The table lists the calculated band gap and maximum atomic spin moment of 10 sheets that contain nickel, obtained with PBE in FLEUR. All crystal structures were relaxed beforehand with PBEsol.

```
crystal   band gap (eV)  max. spin moment of an atom (μB)
NiI2                0.2                             1.248
NiIF                0.0                             1.345
NiBr2               0.7                             1.389
NiSnBr4             0.5                             1.411
NiBrCl              0.9                             1.425
NiCl2               1.1                             1.465
CdNi2Cl6            1.3                             1.473
CoNiBr4             0.0                             2.407
FeNiBr4             0.0                             3.514
MnNi2Cl6            0.7                             4.478
```

The data show no clear connection between the band gap and the maximum atomic spin moment. Crystals that contain chlorine (4 in the table) average 1.0 eV in band gap, the others 0.2 eV.